### Crystals of space group Pm-3m that contain oxygen: volume per atom and density

Below are 12 crystals of space group Pm-3m that contain oxygen with their volume per atom and density. All values are calculated: PBE, run in VASP 6.6.1.

<table>
<tr><th>crystal</th><th>volume per atom (Å³)</th><th>density (g/cm³)</th></tr>
<tr><td>O</td><td>8.0</td><td>3.3</td></tr>
<tr><td>La2O3</td><td>19.1</td><td>5.7</td></tr>
<tr><td>Na3BrO</td><td>19.6</td><td>2.8</td></tr>
<tr><td>Ga4O3</td><td>14.0</td><td>5.5</td></tr>
<tr><td>Zn3BiO</td><td>17.4</td><td>8.0</td></tr>
<tr><td>Hf3OF3</td><td>14.2</td><td>10.2</td></tr>
<tr><td>Na3OF</td><td>17.1</td><td>2.0</td></tr>
<tr><td>K3OF</td><td>27.0</td><td>1.9</td></tr>
<tr><td>SnBi3O</td><td>25.8</td><td>9.8</td></tr>
<tr><td>Mg3SnO4</td><td>11.9</td><td>4.4</td></tr>
<tr><td>Li3OF</td><td>10.0</td><td>1.9</td></tr>
<tr><td>Mg3SnO</td><td>16.8</td><td>4.1</td></tr>
</table>

In this table the volume per atom does not follow the density in any clear way. Density follows from two numbers: the mean atomic mass and the volume per atom. Taking u over Å³ and multiplying by 1.6605 yields g/cm³. Replacing one element by the next in its group raises the volume per atom each time: Li3OF 10.0 Å³, Na3OF 17.1 Å³, K3OF 27.0 Å³.